### Maximum gap near the Fermi level and change in volume per atom for point defects in crystals that contain phosphorus

The table below lists the maximum gap near the Fermi level and change in volume per atom of 18 point defects in crystals that contain phosphorus. All values were calculated with r2SCAN+D3(BJ) in the unnamed code.

| crystal | crystal structure | defect | max. gap near the Fermi level (eV) | change in volume (%) |
|---|---|---|---|---|
| Al2PBrCl2 | P2/m | Zr-doped, cell of 24 atoms | 1.11 | 2.144 |
| Cu3PSe4 | I-42m | Sn-doped, cell of 40 atoms | 0.22 | 1.834 |
| AsPO4 | Pnma | V-doped, cell of 48 atoms | 3.55 | 1.714 |
| BP | wurtzite | Zn-doped, cell of 72 atoms | 0.89 | 1.519 |
| In4As3P | Cmm2 | 8.33% Sn | 0.21 | 1.341 |
| AlP | zinc blende | 6.25% Br | 1.40 | 1.151 |
| Ga2In2As3P | R3m | Sn-doped, cell of 32 atoms | 0.46 | 1.011 |
| GaP | wurtzite | As-doped, cell of 48 atoms | 0.85 | 0.875 |
| CdSiP2 | I-42d | Ge-doped, cell of 32 atoms | 1.57 | 0.685 |
| Al7GaP8 | Pm | As-doped, cell of 32 atoms | 2.07 | 0.660 |
| Al4As3P | Amm2 | Sn-doped, cell of 64 atoms | 1.63 | 0.599 |
| Sn2AsPCl2 | Pm | 12.5% S | 1.71 | 0.372 |
| ZnSnP2 | I-42d | Se-doped, cell of 40 atoms | 0.93 | 0.015 |
| Al2AsP | P3m1 | S-doped, cell of 48 atoms | 1.34 | −0.358 |
| GaInP2 | R3m | Cd-doped, cell of 28 atoms | 1.10 | −0.415 |
| CdSnP2 | I-42d | Ga-doped, cell of 40 atoms | 0.94 | −1.334 |
| AlGa3P4 | P-4m2 | C-doped, cell of 32 atoms | 1.70 | −2.978 |
| AlB2PN2 | Cm | 12.5% O | 0.86 | −3.807 |

The change in volume per atom does not follow the maximum gap near the Fermi level in any clear way for these crystals. The 3 crystals that contain indium have a mean maximum gap near the Fermi level of 0.59 eV. For the others, the mean is 1.38 eV.